We calculated the formation energy, estimated Vickers hardness and basal-plane phonon-limited hole mobility at 300 K of 14 crystals that contain boron. The method was PBEsol. The program was Quantum ESPRESSO 7.5. The results are collected in the table below. Mobilities combine HSE06 bands (VASP) with GGA electron–phonon couplings (Quantum ESPRESSO).

```
crystal   structure  formation energy (eV/atom)  estimated Vickers hardness (GPa)  basal-plane phonon-limited hole mobility at 300 K (cm²/(V s))
B3PN2         I-4m2                       -0.62                              38.3                                                          155.2
B2PN          I-42d                       -0.52                              34.0                                                          108.0
AlB2PN2       I-4m2                       -0.68                              25.0                                                          226.1
GaB2PN2       I-4m2                       -0.40                              24.7                                                          264.9
Al2GaBN4      I-42m                       -1.10                              22.1                                                           52.2
AlBN2           R3m                       -1.06                              21.4                                                           52.7
AlGa2BN4      P-42m                       -0.82                              21.1                                                           76.0
Al2InBN4      P-42m                       -0.79                              17.7                                                          118.2
GaBP2          P3m1                       -0.15                              12.3                                                          754.9
AlBP2         P-4m2                       -0.25                              11.3                                                          406.4
AlBP2           R3m                       -0.21                              10.9                                                          369.3
GaBSbP         P3m1                       -0.02                               9.9                                                         2380.6
InBSbP         P3m1                        0.15                               7.2                                                          871.6
InBSbP          R3m                        0.12                               7.0                                                         1174.0
```

Which crystal has the highest estimated Vickers hardness? The answer is B3PN2, with 38.3 GPa. The lowest estimated Vickers hardness is found for InBSbP (R3m), with 7.0 GPa. The estimated Vickers hardness and the basal-plane phonon-limited hole mobility at 300 K tend to move in opposite directions. Where the estimated Vickers hardness is higher, the basal-plane phonon-limited hole mobility at 300 K is usually lower. A few crystals may not follow this. The trend has exceptions, and B3PN2 and Al2GaBN4 are one example. B3PN2 has a higher estimated Vickers hardness than Al2GaBN4 (38.3 GPa versus 22.1 GPa). Still, the basal-plane phonon-limited hole mobility at 300 K of B3PN2 is higher (155.2 cm²/(V s) versus 52.2 cm²/(V s)).